Below you'll find density and mean nearest-neighbour distance for 14 crystals of two elements. These are calculated values (PBE, run in the unnamed code).

```
crystal     structure  density (g/cm³)  mean nearest-neighbour distance (Å)
BaS          P6_3/mmc            3.513                               3.1073
GeC7            P-43m            4.506                               1.6547
InP              R-3m            4.533                               2.4148
BaS         CsCl type            4.963                               3.3265
GeTe        rock salt            6.110                               3.0077
NbP         NiAs type            6.336                               2.5406
GeSn             Fmmm            6.582                               2.7290
Ag2Se    antifluorite            7.319                               2.7899
Ta2O5            Pmmn            7.414                               1.9117
AgSb3      Cu3Au type            7.653                               3.3109
Cd2Bi           P-6m2            8.645                               3.1543
MoGe            P2_13            8.971                               2.5059
IrO2         P4_2/mnm           11.417                               1.9753
WSn2           P6_222           11.707                               2.9216
```

The largest mean nearest-neighbour distance here belongs to BaS (CsCl type), at 3.3265 Å. The smallest mean nearest-neighbour distance belongs to GeC7, at 1.6547 Å. Comparing the density with the mean nearest-neighbour distance across the table, there is no clear pattern. Compare Ag2Se (density 7.319 g/cm³, mean nearest-neighbour distance 2.7899 Å) with Ta2O5 (density 7.414 g/cm³, mean nearest-neighbour distance 1.9117 Å): close in the first, clearly apart in the second.